For 8 crystals that contain oxygen, the table reports the band gap and maximum zone-centre phonon frequency without LO shift as calculated with r2SCAN in the unnamed plane-wave code.

```
crystal                    band gap (eV)  max. phonon at Γ, no LO shift (cm⁻¹)
LaBi2ClO4 (P4/mmm)                 1.684                                 517.2
KAs4IO6 (P6/mmm)                   3.043                                 784.3
CsTaO3 (cubic perovskite)          2.268                                 431.2
BaO (P6_3/mmc)                     2.530                                 252.0
SrLi2Ta2O7 (I4/mmm)                2.712                                 789.3
Sr2TaAlO6 (Fm-3m)                  4.184                                 868.3
AgAuO (Cmme)                       0.769                                 591.1
AlGaO3 (Cm)                        3.976                                 805.6
```

As a rule, the maximum zone-centre phonon frequency without LO shift is higher where the band gap is larger, with some exceptions. One exception involves BaO and AgAuO. The band gap of BaO (2.530 eV) exceeds that of AgAuO (0.769 eV), while its maximum zone-centre phonon frequency without LO shift (252.0 cm⁻¹) is lower than that of AgAuO (591.1 cm⁻¹). The table places Sr2TaAlO6 at the top in band gap with 4.184 eV and AgAuO at the bottom with 0.769 eV.